I used SIESTA with vdW-DF-C09 to calculate the net spin moment per atom and density of states near the Fermi level of the 7 crystals of two elements in this table. I did not relax the structures with the method used for these numbers. They were relaxed with PBE first. The mean atomic mass needs no calculation beyond the formula itself.

| crystal | structure | net moment per atom (μB) | mean atomic mass (u) | DOS within 0.2 eV of the Fermi level (states/eV per atom) |
|---|---|---|---|---|
| FeNi | P4/mmm | 1.638 | 57.27 | 0.64 |
| CoRh | R-3m | 1.078 | 80.92 | 1.60 |
| Co2Ru | CdI2 type | 0.906 | 72.98 | 1.53 |
| Mn7Co | Pmmm | 0.075 | 55.44 | 1.29 |
| CoRu7 | Pmmm | 0.092 | 95.80 | 1.22 |
| Co6Pd | C2/m | 1.473 | 65.72 | 1.14 |
| CoCu7 | Pmmm | 0.185 | 62.97 | 0.61 |

In this set, knowing the net spin moment per atom of a crystal tells me little about its density of states near the Fermi level. FeNi has the largest net spin moment per atom in the table, 1.638 μB, and Mn7Co has the smallest net spin moment per atom, 0.075 μB.